Calculated surface energy, density of states near the Fermi level and work function for films with (010) faces

Below, the surface energy, density of states near the Fermi level and work function of 7 films with (010) faces are shown. These values were obtained from PBE calculations in Quantum ESPRESSO.

| crystal | crystal structure | film | surface energy (J/m²) | DOS within 0.2 eV of the Fermi level (states/eV per atom) | work function (eV) |
|---|---|---|---|---|---|
| Ta5NbC6(010) | C2/m | 9.5 Å | 3.3 | 0.394 | 4.003 |
| PtIrO4(010) | Cmmm | 9.7 Å | 1.2 | 0.603 | 6.258 |
| YNi(010) | Pnma | 8.2 Å | 1.3 | 0.767 | 3.392 |
| Nb2WMo2(010) | Fmm2 | 9.1 Å | 2.6 | 0.898 | 4.516 |
| WMo2(010) | Fmmm | 6.7 Å | 3.0 | 0.938 | 4.748 |
| Al2CoNi2(010) | Imm2 | 7.0 Å | 2.0 | 1.142 | 4.574 |
| Hf2Nb3(010) | Fmmm | 9.8 Å | 1.7 | 1.482 | 4.269 |

A clear link between work function and surface energy is not seen here. Of all entries, the work function of PtIrO4(010) is largest (6.258 eV). That of YNi(010) is smallest (3.392 eV).